For 10 cadmium-doped crystals, the maximum gap near the Fermi level and maximum atomic spin moment were calculated with PBE, using SIESTA, and the results are collected in the table. Before these calculations, the crystal structures had been relaxed with PBEsol.

```
crystal    crystal structure                      defect  max. gap near the Fermi level (eV)  max. spin moment of an atom (μB)
LaAlO3                  R-3c  Cd-doped, cell of 40 atoms                                 4.1                             0.105
AlGaO3                  C2/m  Cd-doped, cell of 30 atoms                                 2.8                             0.132
AlGa2InO6                 R3  Cd-doped, cell of 40 atoms                                 2.5                             0.111
AlInO3                   R32  Cd-doped, cell of 40 atoms                                 2.3                             0.100
AlGaIn2O6              P-6m2  Cd-doped, cell of 40 atoms                                 1.6                             0.180
Ba2CuClO2               R-3m  Cd-doped, cell of 24 atoms                                 1.3                             0.304
InGaZnO4                 R3m  Cd-doped, cell of 28 atoms                                 1.1                             0.238
NiO                     R-3m  Cd-doped, cell of 28 atoms                                 0.8                             1.377
LaFeBi2O6                 R3  Cd-doped, cell of 30 atoms                                 0.6                             4.003
KFeSe2                  C2/c  Cd-doped, cell of 32 atoms                                 0.3                             3.000
```

In the maximum atomic spin moment column, the top value is found for Cd-doped LaFeBi2O6 and the bottom value for Cd-doped AlInO3, 4.003 μB and 0.100 μB respectively. The maximum gap near the Fermi level and the maximum atomic spin moment move mostly in opposite directions: a larger maximum gap near the Fermi level usually goes with a smaller maximum atomic spin moment. The tendency does not hold for Cd-doped AlGaO3 compared with Cd-doped AlInO3. With 2.8 eV its maximum gap near the Fermi level is larger than the 2.3 eV of Cd-doped AlInO3, while its maximum atomic spin moment of 0.132 μB is larger than 0.100 μB.